**Crystals of three elements: minimum direct gap, formation energy and volume per atom**

In this exercise we work with 7 crystals of three elements, whose minimum direct gap, formation energy and volume per atom were computed at the BEEF-vdW level in VASP. Only the mean atomic mass was obtained without calculation, simply from the formula.

```
crystal                    minimum direct gap (eV)  mean atomic mass (u)  formation energy (eV/atom)  volume per atom (Å³)
LaGaO3 (cubic perovskite)                     3.43                    51                       −2.68                  12.1
LuBiO4 (I4_1/a)                               0.69                    75                       −2.04                  13.4
HfSiS4 (I4_1/amd)                             1.93                    56                       −1.04                  21.1
Bi2SeO2 (I4/mmm)                              1.29                   106                       −1.02                  19.5
NaBeP (P6_3/mmc)                              1.89                    21                       −0.48                  17.2
CdSiP2 (I-42d)                                1.58                    51                       −0.20                  21.8
NaBeSb (P6_3/mmc)                             1.63                    51                       −0.15                  23.6
```

The formation energy ranges from −2.68 eV/atom for LaGaO3 up to −0.15 eV/atom for NaBeSb. Volume per atom and formation energy tend to move together here, a larger volume per atom mostly coming with a higher formation energy. Compare HfSiS4 with NaBeP. With 21.1 Å³ against 17.2 Å³, HfSiS4 has the larger volume per atom, and still its formation energy is lower: −1.04 eV/atom against −0.48 eV/atom. The 3 crystals that contain oxygen have a mean formation energy of −1.91 eV/atom. The others average −0.47 eV/atom.